The mean nearest-neighbour distance and density shown below were computed for 15 crystals that contain antimony using PBE in ABINIT. Unlike the other columns, the mean atomic mass is fixed by the formula and needs no calculation.

| crystal | structure | mean nearest-neighbour distance (Å) | density (g/cm³) | mean atomic mass (u) |
|---|---|---|---|---|
| Li2TaSbO6 | R-3 | 1.9862 | 6.4 | 41.26 |
| Sr2GaSbO6 | Fm-3m | 2.1561 | 6.1 | 46.27 |
| Al3Sb2P | I-4m2 | 2.5612 | 3.7 | 59.24 |
| Sc2SbP | P4/mmm | 2.8114 | 4.5 | 60.66 |
| Ga2SbP | P-4m2 | 2.4967 | 4.8 | 73.05 |
| In3SbS4 | I-43m | 2.6758 | 4.2 | 74.31 |
| In6SbAs2P3 | P3m1 | 2.6324 | 5.0 | 87.79 |
| NbFeSb | half-Heusler | 2.5793 | 8.5 | 90.17 |
| ZrCoSb | half-Heusler | 2.6417 | 8.0 | 90.64 |
| ScPdSb | half-Heusler | 2.7625 | 7.0 | 91.05 |
| CaZrSb2 | R-3m | 3.0032 | 5.5 | 93.71 |
| GaInSbAs | R3m | 2.6550 | 5.3 | 95.31 |
| GaSb | WC type | 3.1775 | 6.6 | 95.74 |
| InAlSb2 | R3m | 2.7379 | 4.8 | 96.33 |
| Cs5Sr2Sb3 | I4/mmm | 3.7715 | 4.0 | 120.51 |

There is no evident connection here between the density and the mean nearest-neighbour distance. The mean density is 4.5 g/cm³ among the 4 crystals that contain phosphorus and 6.0 g/cm³ among the remaining ones. Among these crystals, NbFeSb has the highest density, at 8.5 g/cm³, while Al3Sb2P has the lowest, at 3.7 g/cm³.